The table lists the band gap, surface energy and mean nearest-neighbour distance of 11 films with (11-20) faces, calculated with PBE in VASP.

```
crystal,crystal structure,film,band gap (eV),surface energy (J/m²),mean nearest-neighbour distance (Å)
CaCN2(11-20),R-3m,7.4 Å,2.98,0.600,1.522
CdTe(11-20),wurtzite,4.7 Å,2.21,0.150,2.785
In2SbP(11-20),P3m1,4.4 Å,1.64,0.278,2.594
Al2SbAs(11-20),P3m1,8.4 Å,1.33,0.472,2.511
Al5As3P2(11-20),R3m,8.0 Å,1.24,0.749,2.394
Ta2AsP(11-20),P-6m2,6.7 Å,0.00,2.154,2.506
MgHf(11-20),WC type,9.1 Å,0.00,1.271,2.950
IrRu(11-20),R-3m,9.5 Å,0.00,2.934,2.629
TiNbN2(11-20),P3m1,8.0 Å,0.00,1.261,1.956
CoPtO2(11-20),R-3m,8.6 Å,0.00,1.542,1.912
Ru2N(11-20),R-3m,6.9 Å,0.00,1.145,1.885
```

Among the listed crystals, surface energy is highest for IrRu(11-20) (2.934 J/m²) and lowest for CdTe(11-20) (0.150 J/m²). Crystals with a larger band gap tend to have a lower surface energy. Compared with In2SbP(11-20), CaCN2(11-20) has a larger band gap (2.98 eV against 1.64 eV), while its surface energy is higher (0.600 J/m² against 0.278 J/m²).